**Ionisation energy and mean nearest-neighbour distance of films that contain tantalum, as calculated**

Let's start with the table. It holds the ionisation energy and mean nearest-neighbour distance of 8 films that contain tantalum, all computed with PBE in VASP.

```
crystal         crystal structure    film  ionisation energy (eV)  mean nearest-neighbour distance (Å)
TaNO(010)                  P2_1/c   7.6 Å                    3.29                                1.976
LuTaO4(001)                  P2/c  10.5 Å                    6.55                                1.952
LaTi2TaO8(100)              I-4m2  10.6 Å                    6.70                                1.877
LaTaSi2O8(100)              I-4m2   3.5 Å                    6.64                                1.734
K2TaAgS4(010)                Fddd  10.1 Å                    5.05                                2.545
Ta3N5(001)                   Cmcm  10.3 Å                    4.81                                1.960
Ta2O5(100)                   Pmmn   9.7 Å                    6.13                                1.915
MgTa2O6(100)             P4_2/mnm   7.2 Å                    7.97                                1.928
```

The mean nearest-neighbour distance and the ionisation energy mostly pull in opposite directions here. Where the mean nearest-neighbour distance is larger, the ionisation energy is usually lower. One pair that breaks the pattern is MgTa2O6(100) and LaTaSi2O8(100). The mean nearest-neighbour distance of MgTa2O6(100) is 1.928 Å and that of LaTaSi2O8(100) is 1.734 Å, yet the ionisation energy of MgTa2O6(100), 7.97 eV, is higher than the 6.64 eV of LaTaSi2O8(100).